Table of density, volume per atom and band gap for crystals of three elements

Listed here are 13 crystals of three elements with their density, volume per atom and band gap. These are calculated values, obtained with r2SCAN+rVV10 in VASP, not measurements. The mean atomic mass listed here follows from the formula alone and is not an output of the calculations.

```
crystal	mean atomic mass (u)	density (g/cm³)	volume per atom (Å³)	band gap (eV)
Ni2AuSn (Heusler)	108.27	12.58	14.3	0.0
W3MoTe8 (Imm2)	139.02	8.94	25.8	0.9
W2Se3S (Pmn2_1)	106.11	8.79	20.1	1.1
In2BiSb (P4mm)	140.09	7.82	29.8	0.0
GaAuH4 (Cmmm)	45.12	6.70	11.2	0.0
AlGaBi2 (P-4m2)	128.67	6.66	32.1	0.0
ScInN2 (Pmmn)	46.95	6.49	12.0	2.2
AlAuH4 (Cmmm)	38.00	5.82	10.8	0.0
Li2PtH4 (I4/mmm)	30.43	5.46	9.3	2.2
AlIn3As4 (P3m1)	83.89	5.21	26.7	0.6
TlCdCl3 (cubic perovskite)	84.63	5.13	27.4	2.6
TiSnS4 (P-6m2)	49.14	3.87	21.1	0.2
ReTe2Cl12 (P-1)	57.79	3.59	26.8	1.4
```

The mean atomic mass and the volume per atom tend to go together here. Where the mean atomic mass is higher, the volume per atom is mostly larger as well. Ni2AuSn and ReTe2Cl12 show an exception. The mean atomic mass is higher for Ni2AuSn (108.27 u, against 57.79 u for ReTe2Cl12), yet the volume per atom of Ni2AuSn is smaller: 14.3 Å³ against 26.8 Å³.